Calculated band gaps of crystals that contain indium

For 6 crystals that contain indium, the band gaps were calculated with PW91, using FLEUR. The table collects the results. The crystal structures had been relaxed with PBEsol before these calculations. Mean atomic masses are given by the formula of each crystal and are not results of the calculations.

| crystal | mean atomic mass (u) | band gap (eV) |
|---|---|---|
| Li2GaInO4 (P2/m) | 32.8 | 2.91 |
| ScGa2InO6 (R3) | 39.5 | 2.90 |
| Cs2InCuCl6 (Fm-3m) | 65.7 | 0.00 |
| InCo (CsCl type) | 86.9 | 0.00 |
| AlIn2Sb3 (I-4m2) | 103.7 | 0.19 |
| MgInAu2Sn (P-6m2) | 130.4 | 0.00 |

There is a tendency for the mean atomic mass to be lower in crystals whose band gap is larger. AlIn2Sb3 and Cs2InCuCl6 go against the tendency. With 0.19 eV against 0.00 eV, the band gap of AlIn2Sb3 is larger, while its mean atomic mass, 103.7 u, is higher than that of Cs2InCuCl6, 65.7 u.